Crystals that contain titanium: density of states near the Fermi level, formation energy and volume per atom

Below are 16 crystals that contain titanium with their density of states near the Fermi level, formation energy and volume per atom. The values come from PBE calculations in VASP 6.6.1.

```
crystal,DOS within 0.2 eV of the Fermi level (states/eV per atom),formation energy (eV/atom),volume per atom (Å³)
YTiO3 (P6_3/mmc),0.518,-3.22,12.92
ZrHf2Ti2N5 (R-3m),0.397,-1.72,10.97
CsTiSeO (Pmm2),0.461,-1.53,27.56
HfTiTaN3 (Imm2),0.369,-1.47,10.75
Hf2TiRuN4 (Pmmm),0.484,-1.17,10.84
TiSiN2 (R-3m),0.148,-0.93,8.67
TiPtSiGe (Pmn2_1),0.405,-0.55,16.29
HfTiGe2 (R-3m),0.284,-0.52,18.77
TiMoS5 (Pm),0.589,-0.45,23.15
TiAlIr (P3m1),1.047,-0.43,15.39
Ti2TaRu4W (P4/mmm),1.249,-0.35,15.13
TiNi (P4/mmm),1.397,-0.34,13.60
Ti3V3Tl2C2 (P-4m2),0.901,-0.25,14.48
TiW6 (Fmmm),0.620,-0.02,16.16
Ti3Mn (Cmmm),1.487,-0.01,15.33
Ti7Nb2 (P-6m2),1.304,0.04,17.37
```

Of all the entries, Ti7Nb2 has the highest formation energy, at 0.04 eV/atom. The lowest is that of YTiO3, at -3.22 eV/atom. There is a general tendency for the formation energy to increase with the density of states near the Fermi level. YTiO3 and HfTiGe2 go against this: YTiO3 has the higher density of states near the Fermi level (0.518 states/eV per atom against 0.284 states/eV per atom), yet its formation energy is lower (-3.22 eV/atom against -0.52 eV/atom). As is usual for PBE, the volumes are likely to be slightly larger than measured, giving densities slightly too low.